The table lists the density and mean nearest-neighbour distance of 15 crystals that contain tin, calculated with r2SCAN+rVV10 in VASP 6.6.1. Mean atomic masses are taken from the formulas, not from the calculations.

| crystal | density (g/cm³) | mean atomic mass (u) | mean nearest-neighbour distance (Å) |
|---|---|---|---|
| Ag2Sn (antifluorite) | 8.335 | 111.48 | 2.787 |
| Sn6S (P-31c) | 6.925 | 106.33 | 2.861 |
| Ba2ZrSnO6 (Fm-3m) | 6.717 | 58.06 | 2.243 |
| SnPbF4 (C222_1) | 6.566 | 66.98 | 2.198 |
| CdSnO2 (P-6m2) | 6.469 | 65.78 | 2.109 |
| Si3SnPbC3 (P3m1) | 6.141 | 55.77 | 2.052 |
| WSn2Se3S3 (P3m1) | 6.096 | 83.82 | 2.574 |
| Ge3SnSe4 (Pm-3m) | 5.855 | 81.56 | 2.849 |
| GeSn3 (P-4m2) | 5.619 | 107.19 | 2.712 |
| GeSn (zinc blende) | 5.596 | 95.67 | 2.642 |
| MgGeSn4O6 (Pmm2) | 5.587 | 55.65 | 2.079 |
| GeSnSeS (Pc) | 5.183 | 75.59 | 2.509 |
| SnS (Cmc2_1) | 5.073 | 75.38 | 2.608 |
| Sn2SeS3 (P3m1) | 4.784 | 68.76 | 2.598 |
| SnC3 (P-6m2) | 4.066 | 38.69 | 1.866 |

The mean atomic mass mostly rises with the mean nearest-neighbour distance: a larger mean nearest-neighbour distance tends to mean a higher mean atomic mass. Exceptions exist. For Sn6S, the mean nearest-neighbour distance is 2.861 Å and the mean atomic mass 106.33 u, for Ag2Sn they are 2.787 Å and 111.48 u, so the mean nearest-neighbour distance of Sn6S is larger while its mean atomic mass is lower. The mean nearest-neighbour distance is largest for Sn6S and smallest for SnC3, at 2.861 Å and 1.866 Å.